**Calculated ionisation energy, mean nearest-neighbour distance, electron affinity and band gap for films with (11-20) faces**

Values of ionisation energy, mean nearest-neighbour distance, electron affinity and band gap for 10 films with (11-20) faces. They were calculated in the unnamed code with PBEsol.

| crystal | crystal structure | film | ionisation energy (eV) | mean nearest-neighbour distance (Å) | electron affinity (eV) | band gap (eV) |
|---|---|---|---|---|---|---|
| AmRbO2F2(11-20) | R-3m | 4.2 Å | 3.574 | 2.14 | 3.36 | 0.2 |
| Si2Ge3C(11-20) | P3m1 | 3.7 Å | 4.773 | 2.10 | 4.32 | 0.5 |
| In20As3P15N2(11-20) | – | 10 Å, N at the surface | 5.080 | 2.46 | 4.32 | 0.8 |
| In20Sb2As3P15(11-20) | – | 10 Å, Sb at the surface | 5.023 | 2.54 | 4.13 | 0.9 |
| In4AsP3(11-20) | R3m | 10.5 Å | 5.099 | 2.54 | 4.16 | 0.9 |
| AlInSbAs(11-20) | P3m1 | 8.6 Å | 5.078 | 2.54 | 3.91 | 1.2 |
| Mg2ZnCdO4(11-20) | P3m1 | 6.7 Å | 5.699 | 1.94 | 4.07 | 1.6 |
| Ga2In2AsN3(11-20) | R3m | 3.5 Å | 5.524 | 1.97 | 3.87 | 1.7 |
| Ga4InP5(11-20) | R3m | 3.9 Å | 5.569 | 2.31 | 3.79 | 1.8 |
| Zn3HgS4(11-20) | P3m1 | 7.7 Å | 6.049 | 2.29 | 4.14 | 1.9 |

The electron affinity does not follow the band gap in any clear way in these data.